Table of gap between filled and empty levels and maximum atomic spin moment for point defects in crystals that contain oxygen

For 11 point defects in crystals that contain oxygen, the table gives the gap between filled and empty levels and maximum atomic spin moment as calculated with PBEsol in SIESTA 5.4.2. Before these calculations, we relax the crystal structures with r2SCAN.

```
crystal,crystal structure,defect,gap between filled and empty levels (eV),max. spin moment of an atom (μB)
LaScSi2O7,C2,4.76% N,0.892,0.69
GeO2,rutile,"N-doped, cell of 24 atoms",0.644,0.71
Na2TaNbO6,C2,"Nb interstitial, cell of 31 atoms",0.437,0.61
ZrHfO4,I-4m2,"Zr vacancy, cell of 29 atoms",0.228,0.66
TaAlO4,Pbcn,"Ta vacancy, cell of 47 atoms",0.129,1.05
HfO2,P2_1/c,12.5% N,0.123,0.58
ZrO2,P4_2/nmc,"Na-doped, cell of 24 atoms",0.000,0.29
Bi2SeO2,I4/mmm,"Re-doped, cell of 45 atoms",0.000,1.39
Sc2AlGaO6,R3,"Zn-doped, cell of 40 atoms",0.000,0.12
Ta2O5,Cmmm,25% Pd,0.000,0.27
KTaO3,cubic perovskite,16.7% N,0.000,0.73
```

The maximum atomic spin moment does not follow the gap between filled and empty levels in any clear way across these crystals.